# Calculated change in volume per atom, distance to the site's neighbours and density of states near the Fermi level of point defects in crystals that contain germanium

For 8 point defects in crystals that contain germanium, the table gives change in volume per atom, distance to the site's neighbours and density of states near the Fermi level. The values come from PBE calculations that I run in GPAW.

```
crystal      crystal structure                                           defect  change in volume (%)  mean distance to neighbours (Å)  DOS within 0.4 eV of the Fermi level (states/eV per atom)
GeSn                    P4/nmm                        B-doped, cell of 32 atoms                  −2.2                           2.9628                                                      0.522
VGe3                     Pm-3n                       Si-doped, cell of 32 atoms                  −0.7                           2.9236                                                      0.632
PdIrGe                   P-62m                       As-doped, cell of 27 atoms                   0.1                           2.6690                                                      0.675
PtGe2                     Pnnm  12.5% Ga, +1% biaxial strain in the (100) plane                   0.5                           2.5855                                                      0.445
Hf5Ge3                P6_3/mcm                                         16.7% Al                   0.8                           2.9457                                                      0.523
Si3Ge4Sn3C2               Pmm2                                           25% As                   1.0                           2.5696                                                      0.296
Si3Ge4C                     Pm                                         12.5% Sb                   3.5                           2.6098                                                      0.190
Si4GeC3                  P-43m                       Sb-doped, cell of 32 atoms                   5.7                           2.4980                                                      0.071
```

Of all the crystals here, Sb-doped Si4GeC3 comes out with the largest change in volume per atom (5.7 %), while B-doped GeSn has the smallest (−2.2 %). The change in volume per atom and the density of states near the Fermi level mostly run against each other. A larger change in volume per atom usually comes with a lower density of states near the Fermi level. As-doped PdIrGe and B-doped GeSn go against this: As-doped PdIrGe has the larger change in volume per atom (0.1 % against −2.2 %), yet its density of states near the Fermi level is higher, 0.675 states/eV per atom against 0.522 states/eV per atom.